Computed density of states near the Fermi level, formation energy and volume per atom for crystals that contain zirconium

For this table we took 11 crystals that contain zirconium and ran LAK calculations in VASP 6.6.1 to get their density of states near the Fermi level, formation energy and volume per atom.

```
crystal	structure	DOS within 0.2 eV of the Fermi level (states/eV per atom)	formation energy (eV/atom)	volume per atom (Å³)
LiZr2InNi	Cmmm	0.72	-0.2079	19.07
Zr3Sn	Pm-3n	1.33	-0.3100	23.48
Zr3GeSn2	Cm	0.40	-0.3703	22.81
ZrHfB2	P4/mmm	0.54	-0.3830	14.73
ZrTiSi2	Cmmm	0.54	-0.4011	16.72
ZrGa3Ir4	Im-3m	0.64	-0.5746	15.34
ZrNb3Si4	Pm	0.48	-0.6359	16.36
Zr5C2N3	P-6m2	0.45	-0.9751	13.16
Zr2Nb2CN3	R-3m	0.35	-1.2458	11.94
Zr2NbCN2	Imm2	0.31	-1.3845	12.22
Sr2ZrFeO6	Fm-3m	0.42	-2.8958	12.55
```

- Of all the crystals, Zr3Sn had the largest volume per atom, 23.48 Å³, and Zr2Nb2CN3 had the smallest volume per atom, 11.94 Å³.
- As a tendency rather than a strict rule, the crystals with the larger volumes per atom also had the higher formation energies.
- ZrNb3Si4 and ZrHfB2 were among the cases that broke the trend. With 16.36 Å³, ZrNb3Si4 had a volume per atom that was larger than the 14.73 Å³ of ZrHfB2, and still its formation energy of -0.6359 eV/atom was lower than the -0.3830 eV/atom of ZrHfB2.
- When we split the table, the 3 crystals that contain carbon averaged a volume per atom of 12.44 Å³ and the rest one of 17.63 Å³.

We should keep in mind that calculations of this kind do not settle whether all of these crystals can be made. Some are known only on paper.